Calculated band gaps of 9 crystals that contain indium are given below. Method: HSE06. Program: VASP. The calculations use structures relaxed earlier with PBEsol. Mean atomic masses are taken from the formulas, not from the calculations.

<table>
<tr><th>crystal</th><th>band gap (eV)</th><th>mean atomic mass (u)</th></tr>
<tr><td>Sc2GaInO6 (P-6m2)</td><td>3.983</td><td>37.0</td></tr>
<tr><td>Al5InAs2P4 (P1)</td><td>2.149</td><td>43.6</td></tr>
<tr><td>ScAlIn2N4 (P2/m)</td><td>2.099</td><td>44.7</td></tr>
<tr><td>GaIn5N6 (P3m1)</td><td>0.888</td><td>60.7</td></tr>
<tr><td>In6SbAs2P3 (P31m)</td><td>0.623</td><td>87.8</td></tr>
<tr><td>GaInSb2 (I-42d)</td><td>0.609</td><td>107.0</td></tr>
<tr><td>In2SbP (P3m1)</td><td>0.000</td><td>95.6</td></tr>
<tr><td>In2B2SbP3 (Fmm2)</td><td>0.000</td><td>58.2</td></tr>
<tr><td>In3AsPN (P3m1)</td><td>0.000</td><td>77.4</td></tr>
</table>

The 4 crystals that contain antimony have a mean band gap of 0.308 eV, the others one of 1.824 eV. As a tendency, mean atomic mass is lower in crystals whose band gap is larger. One exception: In6SbAs2P3, with band gap 0.623 eV, has a mean atomic mass of 87.8 u, while In2B2SbP3, with band gap 0.000 eV, has 58.2 u. So In6SbAs2P3 has the larger band gap but its mean atomic mass is higher.